**Computed work function, surface energy and mean nearest-neighbour distance for films with (001) faces**

For 11 films with (001) faces, we calculated the work function, surface energy and mean nearest-neighbour distance with r2SCAN in VASP 6.6.1, and the results are collected in the table below.

| crystal | crystal structure | film | work function (eV) | surface energy (J/m²) | mean nearest-neighbour distance (Å) |
|---|---|---|---|---|---|
| MnAl12(001) | Im-3 | 7.4 Å | 4.030 | 1.2 | 2.59 |
| InN(001) | rock salt | 9.3 Å | 4.306 | 1.0 | 2.32 |
| NiB(001) | Cmcm | 7.4 Å | 5.204 | 2.7 | 1.92 |
| RuAs(001) | Pnma | 6.3 Å | 5.056 | 1.5 | 2.44 |
| Sr(001) | bcc | 11.7 Å | 2.533 | 0.4 | 4.18 |
| TiCu2(001) | Cmcm | 10.9 Å | 4.597 | 1.8 | 2.55 |
| FeSi(001) | P2_13 | 6.6 Å | 4.374 | 2.0 | 2.31 |
| PtSn4(001) | Ccce | 9.6 Å | 4.392 | 0.6 | 2.68 |
| Co2SiGe(001) | P2_1 | 4.5 Å | 4.641 | 2.0 | 2.27 |
| Sr2VO4(001) | I4/mmm | 18.9 Å | 1.959 | 0.7 | 2.11 |
| TiGe2(001) | Fddd | 6.5 Å | 4.128 | 1.7 | 2.65 |

At 2.7 J/m², the surface energy of NiB(001) is the highest in the table. That of Sr(001), 0.4 J/m², is the lowest. Crystals with a higher surface energy tend to have a larger work function as well. Exceptions do occur. FeSi(001) has a higher surface energy than RuAs(001) (2.0 J/m² against 1.5 J/m²), yet its work function is smaller (4.374 eV against 5.056 eV).